Calculated maximum shift of a host atom, outward shift of the neighbours and defect formation energy for point defects in crystals that contain boron

This table covers 8 point defects in crystals that contain boron. Their maximum shift of a host atom, outward shift of the neighbours and defect formation energy come from SevenNet-0 calculations run in SevenNet.

```
crystal	crystal structure	defect	max. shift of a host atom (Å)	mean outward shift of neighbours (Å)	defect formation energy (eV)
YScCo4B4	P4/mmm	Y-on-Co antisite, cell of 40 atoms	0.7	0.362	3.1
AlInB4N6	Cm	B vacancy (site 4 of 4), cell of 35 atoms	0.4	0.354	5.9
Al4BSbAs4	Imm2	Al vacancy (site 2 of 4), cell of 29 atoms	0.3	-0.273	1.1
Lu2AlGaB8	Amm2	Ga-on-B antisite (site 2 of 5), cell of 24 atoms	0.3	0.229	2.4
ScBC	P6_3/mmc	B vacancy, cell of 23 atoms	0.1	0.094	1.2
Fe2B	I4/mcm	Fe-on-B antisite, cell of 24 atoms	0.1	0.049	0.7
WB2	P6_3/mmc	B vacancy (site 2 of 3), cell of 47 atoms	0.0	-0.040	0.2
CaB6	Pm-3m	Ca vacancy, cell of 55 atoms	0.0	0.006	0.5
```

Of all entries, the B vacancy in AlInB4N6 reaches the highest defect formation energy (5.9 eV) and the B vacancy in WB2 the lowest (0.2 eV). The defect formation energy and the maximum shift of a host atom mostly rise together across the table. Compare the B vacancy in AlInB4N6 with the Y-on-Co antisite in YScCo4B4: the defect formation energy is 5.9 eV against 3.1 eV, while the maximum shift of a host atom is 0.4 Å against 0.7 Å, so the B vacancy in AlInB4N6 has the smaller maximum shift of a host atom despite the higher defect formation energy. For the rest of the table the mean defect formation energy is 1.1 eV, compared with 3.1 eV for the 3 crystals that contain aluminium.

The defects are neutral. Their energies refer to atoms exchanged with the pure elements.